# Crystals with the cubic Laves structure: shortest interatomic distance and volume per atom

I calculated the shortest interatomic distance and volume per atom of 16 crystals with the cubic Laves structure with PBEsol in the unnamed code, and the results are in the table below. I added the mean atomic mass for comparison. It comes from the formula, not from the calculations.

```
crystal  shortest distance (Å)  mean atomic mass (u)  volume per atom (Å³)
BiAu2                    2.809                200.97                  20.9
PbAu2                    2.812                200.38                  21.0
CsBi2                    3.404                183.62                  37.2
SrIr2                    2.701                157.35                  18.6
In2Au                    2.934                142.20                  23.8
CaIr2                    2.646                141.51                  17.5
LaRu2                    2.687                113.68                  18.3
ZrZn2                    2.574                 73.99                  16.1
YCo2                     2.493                 68.92                  14.6
YFe2                     2.518                 66.87                  15.1
ZrV2                     2.566                 64.37                  15.9
CaNi2                    2.498                 52.49                  14.7
ScFe2                    2.419                 52.22                  13.3
MgCu2                    2.452                 50.47                  13.9
ScAl2                    2.661                 32.97                  17.8
Li2Ca                    3.067                 17.99                  27.2
```

CsBi2 has the largest volume per atom in the table, 37.2 Å³, and ScFe2 the smallest, 13.3 Å³. Sorted by volume per atom, the crystals stand in exactly the same order as sorted by shortest interatomic distance, without exception.